### Calculated lattice parameter c and mean nearest-neighbour distance of crystals of space group R3

The table lists the lattice parameter c and mean nearest-neighbour distance of 7 crystals of space group R3, calculated with revPBE+D3(BJ) in CP2K.

```
crystal     c (Å)  mean nearest-neighbour distance (Å)
AlGa2InSe6  17.56                                 2.53
AlGa2InS6   16.57                                 2.38
Mg2GeSnO6   13.90                                 1.97
LuAl2GaO6   13.66                                 1.92
Al2GaInO6   13.62                                 1.91
AlGaIn2O6   13.61                                 1.97
AlGa2InO6   13.50                                 1.94
```

The largest mean nearest-neighbour distance belongs to AlGa2InSe6, at 2.53 Å, and the smallest mean nearest-neighbour distance to Al2GaInO6, at 1.91 Å. Crystals with a larger mean nearest-neighbour distance mostly have a larger lattice parameter c. AlGaIn2O6 and LuAl2GaO6 go against it. Although the mean nearest-neighbour distance of AlGaIn2O6 (1.97 Å) is larger than that of LuAl2GaO6 (1.92 Å), its lattice parameter c (13.61 Å) is smaller than the 13.66 Å of LuAl2GaO6.